# Table of densities of states near the Fermi level for crystals that contain tungsten

This table holds calculated densities of states near the Fermi level for 7 crystals that contain tungsten. The method is WC, the program Elk 10.4.9. Before these calculations, all structures had been relaxed with r2SCAN. Mean atomic masses are taken from the formulas, not from the calculations.

```
crystal,structure,DOS within 0.2 eV of the Fermi level (states/eV per atom),mean atomic mass (u)
HfW,R-3m,1.3,181.17
TiWGe,P-62m,0.9,101.45
PtRu2W,Amm2,0.8,145.26
WGeC2,P-4m2,0.5,70.12
WAs2,C2/m,0.4,111.23
WMoSi4,P4/mmm,0.1,65.36
WSi2,I4/mmm,0.1,80.00
```

As a rule, where the mean atomic mass is higher, the density of states near the Fermi level is higher too. Against this tendency, PtRu2W has a higher mean atomic mass than TiWGe (145.26 u against 101.45 u) and yet a lower density of states near the Fermi level (0.8 states/eV per atom against 0.9 states/eV per atom).